Density and mean nearest-neighbour distance in crystals that contain antimony

None of the numbers in this table were measured. They are the density and mean nearest-neighbour distance of 18 crystals that contain antimony, computed with CHGNet 0.3.0 in the chgnet package. One column is different in kind: the mean atomic mass is simply worked out from the formula of each crystal.

| crystal | density (g/cm³) | mean atomic mass (u) | mean nearest-neighbour distance (Å) |
|---|---|---|---|
| Ti2AgSbO6 (R3) | 5.192 | 42.1 | 1.990 |
| Al2SbP (P3m1) | 3.507 | 51.7 | 2.450 |
| Zn3WPb3Sb2O14 (P321) | 6.767 | 63.9 | 1.991 |
| AlInSbN (P3m1) | 5.285 | 69.4 | 2.180 |
| Ga4SbAs3 (Pmm2) | 5.147 | 78.2 | 2.520 |
| AlGa2Sb3 (Imm2) | 4.936 | 88.6 | 2.680 |
| Ga4Sb3As (P-43m) | 5.280 | 89.9 | 2.587 |
| AlGa3Sb4 (Pmm2) | 5.030 | 90.4 | 2.681 |
| Al3Ga4InSb8 (R3m) | 4.901 | 90.5 | 2.699 |
| FeSb2 (Pnnm) | 8.178 | 99.8 | 2.584 |
| NiSb2 (Pnnm) | 7.732 | 100.7 | 2.568 |
| In2SbAs (P3m1) | 5.405 | 106.6 | 2.724 |
| AuSbSeS (Amm2) | 7.927 | 107.4 | 2.675 |
| Ag3Sb (Pmmn) | 9.286 | 111.3 | 2.978 |
| PdSb2 (Pa-3) | 8.203 | 116.6 | 2.719 |
| Cs3Sb (P6_3/mmc) | 3.826 | 130.1 | 3.849 |
| Ta5SbAs3 (Cm) | 11.774 | 139.0 | 2.631 |
| EuOs4Sb12 (Im-3) | 9.369 | 139.6 | 2.706 |

No crystal here exceeds Cs3Sb in mean nearest-neighbour distance, which reaches 3.849 Å, and none falls below Ti2AgSbO6, at 1.990 Å. The mean atomic mass and the mean nearest-neighbour distance are broadly linked, in that crystals with a higher mean atomic mass mostly show a larger mean nearest-neighbour distance. Compare NiSb2 and AlGa2Sb3: the mean atomic mass is higher for NiSb2 (100.7 u, against 88.6 u), while the mean nearest-neighbour distance is smaller (2.568 Å, against 2.680 Å).